# Progress table: lattice parameter c and mean nearest-neighbour distance of crystals of space group Pnnm that contain selenium

In this round I calculated lattice parameter c and mean nearest-neighbour distance for 7 crystals of space group Pnnm that contain selenium using the unnamed code with PBEsol, and I list the values here. The mean atomic mass column is taken from the formulas and not from any of the runs.

| crystal | mean atomic mass (u) | c (Å) | mean nearest-neighbour distance (Å) |
|---|---|---|---|
| FeSe2 | 71.3 | 3.55 | 2.328 |
| NiSe2 | 72.2 | 3.63 | 2.410 |
| AlSe | 53.0 | 3.79 | 2.435 |
| GaSe | 74.3 | 3.82 | 2.451 |
| PdSe2 | 88.1 | 3.91 | 2.489 |
| PtSe2 | 117.7 | 3.88 | 2.522 |
| InSe | 96.9 | 4.13 | 2.644 |

InSe comes out with the largest lattice parameter c in the table, 4.13 Å, while the smallest lattice parameter c, 3.55 Å, belongs to FeSe2. On the whole, a larger mean nearest-neighbour distance is mostly found in the crystals whose lattice parameter c is larger. The trend does not hold for PdSe2 and PtSe2. Although the lattice parameter c of PdSe2 is larger (3.91 Å compared with 3.88 Å), its mean nearest-neighbour distance of 2.489 Å is smaller than the 2.522 Å of PtSe2. Replacing one element by the members below it in its group raises the lattice parameter c at every step: AlSe 3.79 Å, GaSe 3.82 Å, InSe 4.13 Å.